The table below lists the densities of states near the Fermi level of 17 crystals of space group P3m1, calculated with r2SCAN in VASP. All calculations were performed on structures that had been relaxed beforehand with rev-vdW-DF2. The mean atomic mass is obtained from the composition and does not depend on the calculations.

| crystal | mean atomic mass (u) | DOS within 0.2 eV of the Fermi level (states/eV per atom) |
|---|---|---|
| CdPbPCl | 96.5 | 0.24 |
| TaMoTe2Se2 | 115.0 | 0.48 |
| AlGaB2N4 | 21.8 | 0.16 |
| GaInBiCl | 107.2 | 0.31 |
| ZrWSeS3 | 75.0 | 0.26 |
| Ge2Sn3C | 85.6 | 0.27 |
| PtMoTeSe3 | 109.3 | 0.54 |
| CdSnPCl | 74.4 | 0.18 |
| HgBiS2 | 118.4 | 0.41 |
| TaNbTe3Se | 122.6 | 0.94 |
| Re2Te3Se | 139.0 | 0.46 |
| WSnTe3Se | 127.4 | 0.37 |
| Ti2PtTe4Se2 | 106.6 | 0.42 |
| B2PN | 16.7 | 0.33 |
| HfWSeS3 | 89.6 | 0.24 |
| Pt2TeSe3 | 125.8 | 0.53 |
| GaInAsCl | 73.7 | 0.23 |

A higher mean atomic mass mostly goes together with a higher density of states near the Fermi level in this table. One departure from the trend concerns WSnTe3Se and PtMoTeSe3. With a mean atomic mass of 127.4 u, WSnTe3Se lies above PtMoTeSe3 at 109.3 u, but its density of states near the Fermi level, 0.37 states/eV per atom, is lower than that of PtMoTeSe3, 0.54 states/eV per atom. At the two ends of the range in density of states near the Fermi level are AlGaB2N4, with 0.16 states/eV per atom, and TaNbTe3Se, with 0.94 states/eV per atom.